## Crystals that contain osmium: densities of states near the Fermi level

The densities of states near the Fermi level in this table were calculated for 7 crystals that contain osmium with PW91. The calculations were run in FLEUR MaX-R8.1. Before these calculations, the structures were relaxed with PBEsol. The column for mean atomic mass needs no calculation, since it follows from the chemical formula.

```
crystal    structure  mean atomic mass (u)  DOS within 0.2 eV of the Fermi level (states/eV per atom)
HfOs       CsCl type                   184                                                        0.1
TiOs       CsCl type                   119                                                        0.2
OsTcO6        P4/mmm                    48                                                        0.3
Sr2ZrOsO6     P4/mmm                    55                                                        0.3
LuOs3B2       P6/mmm                   128                                                        0.5
NaSr2OsS6      Fm-3m                    58                                                        0.9
CoOs       CsCl type                   125                                                        1.6
```

No clear connection between the density of states near the Fermi level and the mean atomic mass can be seen among these crystals. At 1.6 states/eV per atom, the density of states near the Fermi level of CoOs is the highest listed here. The lowest value, 0.1 states/eV per atom, is that of HfOs.